### Table of minimum direct gap, surface energy, mean nearest-neighbour distance and electron affinity for films with (110) faces

We calculated the minimum direct gap, surface energy, mean nearest-neighbour distance and electron affinity of 9 films with (110) faces. The method was PBEsol. The program was VASP. The results are collected in the table below.

| crystal | crystal structure | film | minimum direct gap (eV) | surface energy (J/m²) | mean nearest-neighbour distance (Å) | electron affinity (eV) |
|---|---|---|---|---|---|---|
| ZrSiO4(110) | I4_1/amd | 9.4 Å | 4.410 | 1.279 | 1.72 | 3.56 |
| InSb(110) | zinc blende | 11.5 Å | 0.598 | 0.447 | 2.81 | 3.98 |
| MgCdSe2(110) | I-42d | 4.2 Å | 2.437 | 0.362 | 2.52 | 3.66 |
| PdPtS2(110) | Pmm2 | 15.1 Å | 0.163 | 0.808 | 2.28 | 5.30 |
| CsI(110) | CsCl type | 19.1 Å | 3.486 | 0.129 | 3.88 | 1.48 |
| Mg2ZnCdO4(110) | P4mm | 4.4 Å | 1.975 | 0.736 | 2.10 | 3.56 |
| InN(110) | zinc blende | 8.8 Å | 0.511 | 1.458 | 2.12 | 4.82 |
| Mg2SeS(110) | P4/mmm | 10.6 Å | 2.408 | 0.402 | 2.59 | 3.11 |
| TiSnS4(110) | Imma | 5.0 Å | 0.726 | 0.352 | 2.34 | 5.29 |

Which crystal has the largest minimum direct gap? The answer is ZrSiO4(110), with 4.410 eV. The smallest minimum direct gap is found for PdPtS2(110), with 0.163 eV. The electron affinity and the minimum direct gap tend to move in opposite directions. Where the electron affinity is larger, the minimum direct gap is usually smaller. A few crystals may not follow this. Take ZrSiO4(110) and Mg2SeS(110) as a counterexample. Their electron affinity values are 3.56 eV and 3.11 eV. Their minimum direct gap values are 4.410 eV and 2.408 eV. So ZrSiO4(110) has the larger electron affinity, but its minimum direct gap is larger.